Calculated values (SevenNet-l3i5, SevenNet) of the elastic constant C44 and density are tabulated for 11 crystals of space group R-3 that contain oxygen.

| crystal | C44 (GPa) | density (g/cm³) |
|---|---|---|
| La2TiPbO6 | 30.5 | 6.8 |
| La2ZrPbO6 | 34.2 | 6.6 |
| CaSnBi2O6 | 37.1 | 7.2 |
| La2HfPbO6 | 37.5 | 7.6 |
| Sr2LaTaO6 | 39.3 | 6.3 |
| In2CdSiO6 | 49.3 | 6.5 |
| HfZnIn2O6 | 49.4 | 7.3 |
| ZnIn2SiO6 | 52.4 | 6.4 |
| HfNiO3 | 59.2 | 8.3 |
| Lu6AlGaO12 | 68.3 | 8.8 |
| Li2NbSbO6 | 101.9 | 4.9 |

Density: maximum for Lu6AlGaO12 (8.8 g/cm³), minimum for Li2NbSbO6 (4.9 g/cm³). The density does not follow the elastic constant C44 in any clear way here. A mean density of 7.7 g/cm³ is found for the 3 crystals that contain hafnium, against 6.7 g/cm³ for the rest.